Below are 12 films with (001) faces with their surface energy and mean nearest-neighbour distance. All values are calculated, with MACE-MPA-0 in MACE 0.3.16.

| crystal | crystal structure | film | surface energy (J/m²) | mean nearest-neighbour distance (Å) |
|---|---|---|---|---|
| TiO2(001) | rutile | 5.9 Å | 0.852 | 1.809 |
| Fe(001) | fcc | 6.8 Å | 2.271 | 2.442 |
| HfO2(001) | I4_1/amd | 10.5 Å | 1.241 | 2.072 |
| CaAg(001) | Cmcm | 4.7 Å | 0.596 | 2.973 |
| CoPtSi2(001) | P2_1 | 14.1 Å | 1.225 | 2.353 |
| Ir(001) | fcc | 7.7 Å | 2.834 | 2.643 |
| Al2Cu3(001) | C2/m | 4.2 Å | 1.357 | 2.480 |
| HfGeO4(001) | I4_1/a | 7.8 Å | 0.893 | 1.851 |
| LaSb(001) | rock salt | 6.5 Å | 0.469 | 3.244 |
| Cr(001) | bcc | 9.9 Å | 3.437 | 2.455 |
| Pt(001) | fcc | 6.0 Å | 1.941 | 2.770 |
| SiGeO4(001) | P-42_1m | 16.8 Å | 2.421 | 1.812 |

Knowing the surface energy of a crystal in this table tells little about its mean nearest-neighbour distance. Of the crystals listed, Cr(001) has the highest surface energy (3.437 J/m²) and LaSb(001) the lowest surface energy (0.469 J/m²).